### Elastic constant C13, elastic constant C33 and density of states near the Fermi level of crystals that contain cadmium: calculated values

We calculated the elastic constant C13, elastic constant C33 and density of states near the Fermi level of 6 crystals that contain cadmium using PBEsol as implemented in GPAW. The table below collects the values.

| crystal | C13 (GPa) | C33 (GPa) | DOS within 0.2 eV of the Fermi level (states/eV per atom) |
|---|---|---|---|
| MgZnCdTe3 (P3m1) | 28.1 | 72.5 | 0.3 |
| CdSnPbTe3 (P3m1) | 39.8 | 65.8 | 0.1 |
| Zn2Cd (P6/mmm) | 50.1 | 73.3 | 0.3 |
| Ti4AlCdC2 (P-6m2) | 59.3 | 252.0 | 0.5 |
| CdPd (P4/mmm) | 124.7 | 159.9 | 0.2 |
| CdCuO2 (P4/mmm) | 139.5 | 215.3 | 0.6 |

The density of states near the Fermi level ranged from 0.1 states/eV per atom for CdSnPbTe3 to 0.6 states/eV per atom for CdCuO2. The density of states near the Fermi level and the elastic constant C33 tended to go up together in this table. Not every pair followed this tendency. MgZnCdTe3 had the higher density of states near the Fermi level (0.3 states/eV per atom against 0.2 states/eV per atom for CdPd), yet its elastic constant C33 was lower: 72.5 GPa against 159.9 GPa.